# Defect formation energy and maximum gap near the Fermi level of point defects in crystals that contain oxygen, computed values

The table below lists the defect formation energy and maximum gap near the Fermi level of 9 point defects in crystals that contain oxygen, all calculated with PBEsol in VASP.

| crystal | crystal structure | defect | defect formation energy (eV) | max. gap near the Fermi level (eV) |
|---|---|---|---|---|
| NiCO3 | R-3c | O interstitial, cell of 41 atoms | 3.4 | 0.36 |
| ZrTiMn2O6 | R3 | Zr vacancy, cell of 39 atoms | 6.5 | 0.37 |
| SnO2 | Pbca | Sn vacancy, cell of 47 atoms | 12.1 | 0.95 |
| LiNbO2 | P6_3/mmc | O vacancy, cell of 31 atoms | 5.9 | 1.15 |
| SnSiO4 | P2_1 | O vacancy (site 3 of 4), cell of 23 atoms | 3.4 | 1.94 |
| Al2GaInO6 | Cm | O vacancy (next to 1 Al and 2 Ga), cell of 29 atoms | 4.3 | 2.79 |
| NaLiNb2O6 | R3 | Na-on-Li antisite, cell of 40 atoms | 0.4 | 3.04 |
| Sc2GaInO6 | R3 | In-on-Ga antisite, cell of 40 atoms | 1.0 | 3.24 |
| ZrHfO4 | I4_1/a | Zr-on-Hf antisite, cell of 24 atoms | 0.3 | 4.16 |

- The maximum gap near the Fermi level and the defect formation energy tend to move in opposite directions: where the maximum gap near the Fermi level is larger, the defect formation energy is mostly lower.
- The O vacancy in LiNbO2 and the O interstitial in NiCO3 go against this: the O vacancy in LiNbO2 has the larger maximum gap near the Fermi level of the two (1.15 eV against 0.36 eV), yet its defect formation energy is higher (5.9 eV against 3.4 eV).
- Of all the crystals in the table, the Zr-on-Hf antisite in ZrHfO4 shows the largest maximum gap near the Fermi level (4.16 eV) and the O interstitial in NiCO3 the smallest (0.36 eV).

Only neutral defects are treated, and the energies assume that atoms are exchanged with the pure elements.